Table of maximum shift of a host atom and outward shift of the neighbours for point defects in crystals that contain selenium

For 13 point defects in crystals that contain selenium the calculated maximum shift of a host atom and outward shift of the neighbours are given below. The calculations used PBEsol and were run in Quantum ESPRESSO 7.5.

```
crystal       crystal structure                                      defect  max. shift of a host atom (Å)  mean outward shift of neighbours (Å)
Zn5Te4Se                     Cm  Te vacancy (site 2 of 4), cell of 29 atoms                           0.91                                -0.386
Cd5HgSeS5                  P3m1  Cd vacancy (site 1 of 5), cell of 35 atoms                           0.18                                -0.109
Pb2TeSe                    R-3m                Se vacancy, cell of 27 atoms                           0.08                                -0.064
ScCu3Se3                    R-3                Sc vacancy, cell of 27 atoms                           0.16                                -0.064
ZrHfSe4                       –  Hf-on-Zr antisite, sheet, cell of 24 atoms                           0.01                                -0.012
PbSe                  rock salt                Se vacancy, cell of 31 atoms                           0.01                                 0.008
Na4Ag4Te2SeS               I4mm         Se-on-Ag antisite, cell of 24 atoms                           0.69                                 0.011
Cd2SeS                   P4/mmm          Se-on-S antisite, cell of 32 atoms                           0.06                                 0.057
BaSe                  rock salt                Se vacancy, cell of 31 atoms                           0.07                                 0.067
Pb3SeS2                   P-3m1         Pb-on-Se antisite, cell of 36 atoms                           0.08                                 0.074
Zn3TeSeS                   P3m1          Te-on-S antisite, cell of 24 atoms                           0.23                                 0.197
HgSe                zinc blende         Hg-on-Se antisite, cell of 32 atoms                           0.21                                 0.213
Sc2GeTe3Se                    –         Se vacancy, sheet, cell of 27 atoms                           0.29                                 0.294
```

Sorting by maximum shift of a host atom does not bring the outward shifts of the neighbours into any recognisable order. The Se vacancy in Sc2GeTe3Se has the largest outward shift of the neighbours here, at 0.294 Å, and the Te vacancy in Zn5Te4Se the smallest, at -0.386 Å.